Mean nearest-neighbour distance, surface energy and band gap for a set of films that contain phosphorus

All entries are calculated values: the mean nearest-neighbour distance, surface energy and band gap of 11 films that contain phosphorus, computed with PBEsol using Quantum ESPRESSO 7.5.

```
crystal,crystal structure,film,mean nearest-neighbour distance (Å),surface energy (J/m²),band gap (eV)
LaP(110),rock salt,12.7 Å,2.88,1.28,0.000
CaCoNiP2(100),I-4m2,3.8 Å,2.26,1.39,0.000
SrCo2P2(101),I4/mmm,3.5 Å,2.30,1.40,0.000
In5SbP4(100),I-4m2,6.4 Å,2.57,0.65,0.000
NbPS(001),Immm,5.9 Å,2.42,1.57,0.000
Ga3As2P(100),Imm2,5.9 Å,2.38,0.79,0.188
In3SbP2(010),Imm2,19.3 Å,2.58,0.68,0.313
GaIn3P4(11-20),R3m,10.2 Å,2.46,0.68,0.991
Al3Sb2P(100),Cmc2_1,12.5 Å,2.47,0.62,1.160
ZnIn4P4S(11-20),R3m,8.2 Å,2.45,0.61,1.271
GaIn2AsP2(11-20),P3m1,4.1 Å,2.42,0.51,1.687
```

Band gap and surface energy are negatively correlated in this set: crystals whose band gap is larger mostly have a lower surface energy. One exception concerns Ga3As2P(100) and In5SbP4(100). The band gap is larger for Ga3As2P(100) (0.188 eV) than for In5SbP4(100) (0.000 eV), whereas the surface energy is higher for Ga3As2P(100) (0.79 J/m²) than for In5SbP4(100) (0.65 J/m²). Averaged over the 5 crystals that contain indium, the band gap is 0.852 eV. For the remaining crystals the mean is 0.225 eV.